### Calculated formation energy, Fermi velocity and mean nearest-neighbour distance of crystals that contain carbon

In this example, 11 crystals that contain carbon are compared. Their formation energy, Fermi velocity and mean nearest-neighbour distance were calculated with optB88-vdW, using VASP 6.6.1.

| crystal | structure | formation energy (eV/atom) | mean Fermi velocity (×10⁵ m/s) | mean nearest-neighbour distance (Å) |
|---|---|---|---|---|
| NbSiC2 | P3m1 | 0.0642 | 2.754 | 1.97 |
| Nb2CN | P3m1 | -0.4135 | 3.433 | 2.05 |
| Ti2CN | P-6m2 | -1.3155 | 4.275 | 2.05 |
| NbVC2 | P-6m2 | -0.4230 | 4.171 | 2.08 |
| Si2SnC | Pmm2 | 0.4591 | 8.051 | 2.12 |
| TiMoC | P3m1 | -0.5154 | 2.060 | 2.12 |
| HfTaC2 | R-3m | -0.9394 | 7.248 | 2.27 |
| Hf2CO | R-3m | -1.9702 | 6.939 | 2.27 |
| Se2C | CdI2 type | 1.3580 | 5.458 | 2.28 |
| Hf2CN | R-3m | -1.5965 | 8.868 | 2.29 |
| InC | rock salt | 1.3951 | 7.439 | 2.42 |

In general, the Fermi velocity tends to be higher where the mean nearest-neighbour distance is larger. This is a tendency, not a strict rule. The trend does not hold everywhere. Compared with Si2SnC, Se2C has a larger mean nearest-neighbour distance (2.28 Å against 2.12 Å), but its Fermi velocity is lower (5.458 ×10⁵ m/s against 8.051 ×10⁵ m/s).